### Table: band gaps for crystals of space group P-42m

Runs with PBE in GPAW give the band gaps of 10 crystals of space group P-42m shown below. These calculations use structures relaxed earlier with PBEsol. The calculations do not produce the mean atomic mass. The formula determines it.

| crystal | mean atomic mass (u) | band gap (eV) |
|---|---|---|
| ZrHf2TiO8 | 52 | 3.44 |
| Zn2CdP2 | 61 | 0.00 |
| ScAl2GaN4 | 28 | 3.04 |
| SrLiAlIn2P4 | 53 | 0.72 |
| Li2AuAsO4 | 44 | 0.34 |
| Li2AuAsTe4 | 100 | 0.00 |
| In4SbAs2P | 95 | 0.00 |
| ZrHf2TiS8 | 63 | 0.66 |
| Li2AuAsS4 | 52 | 0.29 |
| Li2AuAsSe4 | 75 | 0.00 |

A higher mean atomic mass mostly comes with a smaller band gap. Exceptions exist, among them SrLiAlIn2P4 and Li2AuAsO4. The mean atomic mass of SrLiAlIn2P4 is higher (53 u versus 44 u), while its band gap is larger (0.72 eV versus 0.34 eV). A further exception involves ZrHf2TiS8 and Li2AuAsS4. Of the two, ZrHf2TiS8 has the higher mean atomic mass (63 u versus 52 u) and yet the larger band gap (0.66 eV versus 0.29 eV). Of the crystals listed, 5 contain arsenic. Their mean band gap is 0.13 eV, that of the others 1.57 eV.